### Calculated change in volume per atom and distance to the site's neighbours for point defects in crystals that contain cadmium

Below, the table shows the change in volume per atom and distance to the site's neighbours of 17 point defects in crystals that contain cadmium, as we calculate them with PBEsol in VASP.

```json
[
  {"crystal": "CdHg2Te3", "crystal structure": "P3m1", "defect": "As-doped, cell of 24 atoms", "change in volume (%)": -2.15, "mean distance to neighbours (Å)": 2.5787},
  {"crystal": "TiCd2SnO6", "crystal structure": "R3", "defect": "Al-doped, cell of 40 atoms", "change in volume (%)": -1.96, "mean distance to neighbours (Å)": 1.9422},
  {"crystal": "Cr2CdSe4", "crystal structure": "spinel", "defect": "Al-doped, cell of 28 atoms", "change in volume (%)": -1.51, "mean distance to neighbours (Å)": 2.4464},
  {"crystal": "Zn2Cd2TeSe3", "crystal structure": "P3m1", "defect": "25% Al", "change in volume (%)": -1.05, "mean distance to neighbours (Å)": 2.5548},
  {"crystal": "CdS", "crystal structure": "zinc blende", "defect": "Mg-doped, cell of 32 atoms", "change in volume (%)": -0.61, "mean distance to neighbours (Å)": 2.4505},
  {"crystal": "Cd3Hg2Te3Se2", "crystal structure": "R3m", "defect": "Al-doped, cell of 30 atoms", "change in volume (%)": -0.43, "mean distance to neighbours (Å)": 2.6423},
  {"crystal": "Cd2HgTe2S", "crystal structure": "P3m1", "defect": "Bi-doped, cell of 24 atoms", "change in volume (%)": -0.09, "mean distance to neighbours (Å)": 2.8128},
  {"crystal": "Cd2TeSe", "crystal structure": "Pmn2_1", "defect": "12.5% Bi", "change in volume (%)": 0.18, "mean distance to neighbours (Å)": 2.8293},
  {"crystal": "In3Cd5", "crystal structure": "P3m1", "defect": "20% Mg", "change in volume (%)": 0.32, "mean distance to neighbours (Å)": 3.1178},
  {"crystal": "ZnCdO2", "crystal structure": "P3m1", "defect": "11.1% Sn", "change in volume (%)": 0.43, "mean distance to neighbours (Å)": 2.0786},
  {"crystal": "Zn3CdSeS3", "crystal structure": "R3m", "defect": "8.33% Au", "change in volume (%)": 0.56, "mean distance to neighbours (Å)": 2.4752},
  {"crystal": "In2CdSe4", "crystal structure": "Aem2", "defect": "12.5% Sn", "change in volume (%)": 1.15, "mean distance to neighbours (Å)": 2.6956},
  {"crystal": "Cd5Se2S3", "crystal structure": "R3m", "defect": "25% Sb", "change in volume (%)": 1.47, "mean distance to neighbours (Å)": 2.8040},
  {"crystal": "Cd3SeS2", "crystal structure": "Cm", "defect": "25% Bi", "change in volume (%)": 2.04, "mean distance to neighbours (Å)": 2.8024},
  {"crystal": "Mg2ZnCdO4", "crystal structure": "Cmmm", "defect": "12.5% F, −2% biaxial strain in the (110) plane", "change in volume (%)": 3.01, "mean distance to neighbours (Å)": 2.2807},
  {"crystal": "Cd2SeS", "crystal structure": "P3m1", "defect": "16.7% I", "change in volume (%)": 3.26, "mean distance to neighbours (Å)": 3.0306},
  {"crystal": "Zn3Cd2O5", "crystal structure": "I-4m2", "defect": "16.7% In", "change in volume (%)": 3.86, "mean distance to neighbours (Å)": 2.0940}
]
```

Of all the crystals here, Zn3Cd2O5 with 16.7% In shows the largest change in volume per atom, at 3.86 %, while As-doped CdHg2Te3 shows the smallest change in volume per atom, at -2.15 %. We find no clear connection between the change in volume per atom and the distance to the site's neighbours of these crystals. If we split the table, the 5 crystals that contain tellurium reach a mean change in volume per atom of -0.71 %, and the rest reach 1.00 %.